Using PBE as implemented in GPAW 26.7.0, the minimum direct gap, electron affinity and surface energy relative to the bulk and H2 were computed for 12 films that contain germanium. The table summarizes these values.

```
crystal,crystal structure,film,minimum direct gap (eV),electron affinity (eV),surface energy against bulk and H2 (J/m²)
SiGe2(100),I-4m2,"4.0 Å, H-capped",1.991,3.00,0.25
SiGe4(100),C2/m,"5.8 Å, H-capped",1.681,3.41,0.40
SiGe(100),Pmna,"6.0 Å, H-capped",1.433,3.32,0.23
Ge3Sn(11-20),R3m,"6.4 Å, H-capped",1.178,3.74,0.35
SiGe5(010),Imm2,"12.1 Å, H-capped",1.003,3.75,0.35
Si2Ge(001),C2/c,"9.7 Å, H-capped",0.915,3.72,0.16
Si3Ge2Sn(100),Imm2,"8.1 Å, H-capped",0.892,3.61,0.22
Si3Ge2(100),C2/m,"17.1 Å, H-capped",0.851,3.73,0.30
Si3GeSn2(100),Imm2,"8.3 Å, H-capped",0.745,3.73,0.22
Si2Ge3Sn(010),Imm2,"18.4 Å, H-capped",0.539,3.79,0.24
GeSn(10-10),P-3m1,"3.8 Å, H-capped",0.381,4.21,0.28
SiGe2Sn(100),C2/m,"6.8 Å, H-capped",0.183,4.24,0.25
```

As a rule, though not without exceptions, the crystals whose electron affinity is larger are those whose minimum direct gap is smaller. Not every pair follows this rule. With 3.74 eV against 3.61 eV, Ge3Sn(11-20) has a larger electron affinity than Si3Ge2Sn(100), but its minimum direct gap is larger: 1.178 eV compared with 0.892 eV. The 6 crystals that contain tin have a mean minimum direct gap of 0.653 eV, compared with 1.312 eV for the others.